**Results for crystals of space group R-3c: band gaps**

This table holds calculated values of band gaps for 12 crystals of space group R-3c. The calculations used LDA and were run in FLEUR. Structures used here come from earlier relaxations with PBEsol. The mean atomic mass listed here is derived from the formula rather than calculated.

| crystal | mean atomic mass (u) | band gap (eV) |
|---|---|---|
| Al2O3 | 20.4 | 6.066 |
| AlInO3 | 38.0 | 2.083 |
| LaAlO3 | 42.8 | 3.947 |
| InF3 | 43.0 | 3.982 |
| CdGeO3 | 46.6 | 1.067 |
| LiTaO3 | 47.2 | 3.216 |
| LaGaO3 | 51.3 | 3.627 |
| In2O3 | 55.5 | 1.063 |
| TaCuO3 | 58.5 | 0.783 |
| LaInO3 | 60.3 | 2.926 |
| ZrHgS3 | 77.6 | 0.547 |
| CuAu2Sn3 | 135.6 | 0.000 |

Crystals with a higher mean atomic mass mostly have a smaller band gap. LaGaO3 and AlInO3 go against this tendency. LaGaO3 has the higher mean atomic mass (51.3 u against 38.0 u), yet its band gap, 3.627 eV, is larger than that of AlInO3, 2.083 eV. Each step in LaAlO3 3.947 eV, LaGaO3 3.627 eV, LaInO3 2.926 eV takes one element one period further down its group, and each step lowers the band gap.